# Calculated minimum optical phonon frequency, volume per atom, elastic constant C33 and elastic constant C44 of crystals that contain nickel

The table lists the minimum optical phonon frequency, volume per atom, elastic constant C33 and elastic constant C44 of 10 crystals that contain nickel, calculated with EAM in LAMMPS 22 Jul 2025.

```
crystal            min. optical phonon at Γ (cm⁻¹)  volume per atom (Å³)  C33 (GPa)  C44 (GPa)
Ni3Au (R-3m)                                    55                  12.7        221      39.16
FeNiPt2 (P4/mmm)                               101                  12.7        223      87.28
CoNi3 (P4/mmm)                                 196                  11.1        229      98.85
Co2Ni5Pt (P4/mmm)                              113                  11.2        232     107.73
CoNi6Cu (P4/mmm)                               150                  11.0        234     118.58
Co2Ni2Ag (R-3m)                                 61                  12.4        256      49.22
Fe2CoNi (P3m1)                                  76                  11.3        261      39.10
Co2NiCu (P-6m2)                                 85                  11.3        283      53.91
Ni2Pd (P6_3/mmc)                               −80                  12.9        302       3.48
CoNi2Cu (R3m)                                   95                  11.2        305      63.97
```

On the whole, as volume per atom rises, minimum optical phonon frequency falls, with some departures. An exception: FeNiPt2, with volume per atom 12.7 Å³, has a minimum optical phonon frequency of 101 cm⁻¹, while Fe2CoNi, with volume per atom 11.3 Å³, has 76 cm⁻¹. So FeNiPt2 has the larger volume per atom, but its minimum optical phonon frequency is higher. The largest volume per atom in the table belongs to Ni2Pd (12.9 Å³), the smallest to CoNi6Cu (11.0 Å³). The 7 crystals that contain cobalt have a mean volume per atom of 11.4 Å³, the others one of 12.8 Å³.

A negative value in the phonon column marks an imaginary frequency. The structure in this form is therefore not stable.